Calculated electron affinity and band gap of films that contain silicon

Using the unnamed code with LDA, I obtained the electron affinity and band gap of 7 films that contain silicon, listed in the table below.

```
crystal,crystal structure,film,electron affinity (eV),band gap (eV)
SnSiO4(010),Cmmm,9.6 Å,5.779,1.480
SiO2(101),rutile,9.0 Å,4.197,3.094
In2SiS(11-20),R3m,4.3 Å,4.026,1.333
SiGe(110),zinc blende,"7.9 Å, H-capped",3.539,1.121
Si3Ge2(001),C2/m,"5.4 Å, H-capped",3.320,1.958
MgSiO3(11-20),R-3,4.7 Å,3.091,3.854
Mg4SiGe(101),P4/mmm,10.9 Å,3.077,0.398
```

For these crystals, knowing the band gap says little about the electron affinity. The mean band gap is 2.809 eV among the 3 crystals that contain oxygen and 1.202 eV among the others. The band gap ranges from 0.398 eV for Mg4SiGe(101) to 3.854 eV for MgSiO3(11-20).